## Minimum direct gap and mean nearest-neighbour distance for crystals that contain bismuth

Below are the minimum direct gap and mean nearest-neighbour distance of 7 crystals that contain bismuth. These were computed, not measured. We used RPBE as run in VASP 6.6.1. Unlike the other columns, the mean atomic mass was not computed. It was derived from the formula.

| crystal | structure | minimum direct gap (eV) | mean atomic mass (u) | mean nearest-neighbour distance (Å) |
|---|---|---|---|---|
| ScAl2BiO6 | I-42m | 2.6 | 40.4 | 1.997 |
| AlFe2BiO6 | R3 | 0.8 | 44.4 | 1.995 |
| ScFe2BiO6 | R3 | 1.0 | 46.2 | 2.030 |
| LaAl2BiO6 | R32 | 2.7 | 49.8 | 2.042 |
| InFe2BiO6 | R3 | 0.8 | 53.1 | 2.039 |
| LaFe2BiO6 | R3 | 1.0 | 55.6 | 2.062 |
| AlBiO3 | P6_3/mmc | 1.7 | 56.8 | 1.994 |

LaFe2BiO6 had the largest mean nearest-neighbour distance in the table, 2.062 Å. AlBiO3 had the smallest, 1.994 Å. Mean atomic mass and mean nearest-neighbour distance showed no clear relation in this table.